### Table of mean nearest-neighbour distance and density of states near the Fermi level for films with (110) faces

Below are 21 films with (110) faces with their mean nearest-neighbour distance and density of states near the Fermi level. The values come from calculations with PBEsol, run in Quantum ESPRESSO 7.5.

```
crystal	crystal structure	film	mean nearest-neighbour distance (Å)	DOS within 0.2 eV of the Fermi level (states/eV per atom)
FeCo2Ni(110)	P4/mmm	5.2 Å	2.4107	1.4
Ca(110)	–	10 Å, Ca at the surface	3.8102	1.4
Ta(110)	bcc	11.6 Å	2.7779	1.3
Ta2Fe(110)	–	14 Å, Fe at the surface	2.5877	1.2
Ti2N(110)	I4_1/amd	7.3 Å	1.9860	0.9
AlCoCuW(110)	P4mm	3.9 Å	2.3963	0.9
YVRu2(110)	P4/mmm	4.4 Å	2.4735	0.8
HfFe2W(110)	P4/mmm	6.4 Å	2.5026	0.8
TiAu2(110)	I4/mmm	12.1 Å	2.7520	0.7
Ni3Sn4(110)	C2/m	3.8 Å	2.5117	0.7
Fe3NiB2(110)	Fmm2	7.2 Å	2.0290	0.7
BaMnAu2(110)	P4/mmm	7.3 Å	2.8388	0.7
AlCo2Ge(110)	–	8 Å, Ge at the surface	2.4321	0.6
TiAlRu2(110)	–	9 Å, Al at the surface	2.5499	0.6
MnNi2Sn(110)	Heusler	6.3 Å	2.5118	0.6
Li2GaPd(110)	F-43m	6.4 Å	2.5133	0.5
InCd(110)	P4/nmm	8.9 Å	3.1246	0.4
CuSn4(110)	Ccce	8.3 Å	2.6529	0.4
MnPtAs(110)	half-Heusler	10.5 Å	2.5219	0.4
AlCu(110)	P4/mmm	11.8 Å	2.5556	0.3
AlPd(110)	CsCl type	10.8 Å	2.5770	0.3
```

At 3.8102 Å, the mean nearest-neighbour distance of Ca(110) is the largest here. The mean nearest-neighbour distance of Ti2N(110), 1.9860 Å, is the smallest. The mean nearest-neighbour distance does not follow the density of states near the Fermi level in any clear way.